## Phosphorus-doped crystals that contain tellurium: change in volume per atom and distance to the site's neighbours

For 10 phosphorus-doped crystals that contain tellurium, I give the change in volume per atom and distance to the site's neighbours below. These are calculated values, obtained with PBEsol as implemented in Quantum ESPRESSO.

```
crystal,crystal structure,defect,change in volume (%),mean distance to neighbours (Å)
Cu4Te3Se,P-6m2,"P-doped, cell of 32 atoms",-2.2,2.4642
Pb2TeS,R-3m,"P-doped, cell of 28 atoms",-1.1,2.8971
Sn3Te2Se,P-3m1,"P-doped, cell of 24 atoms",-1.8,2.8539
Cd2TeSe,R3m,"P-doped, −2.4% biaxial strain in the (0001) plane, cell of 28 atoms",-1.2,2.4752
RhTe2,Pa-3,"P-doped, cell of 24 atoms",-2.2,2.4918
SbAsTe2S,R3m,"P-doped, cell of 35 atoms",-0.3,2.8056
Rb2Te,antifluorite,"P-doped, cell of 24 atoms",-1.8,3.5421
PbTe,rock salt,"P-doped, cell of 32 atoms",-2.0,2.9641
Cd4TeS3,P-43m,"P-doped, cell of 32 atoms",-0.1,2.4962
Cd3Te2Se,P3m1,"P-doped, cell of 36 atoms",-1.0,2.5072
```

The 3 crystals that contain sulfur have a mean change in volume per atom of -0.5 %. The others average -1.7 %. In this table, the change in volume per atom and the distance to the site's neighbours show no clear relation.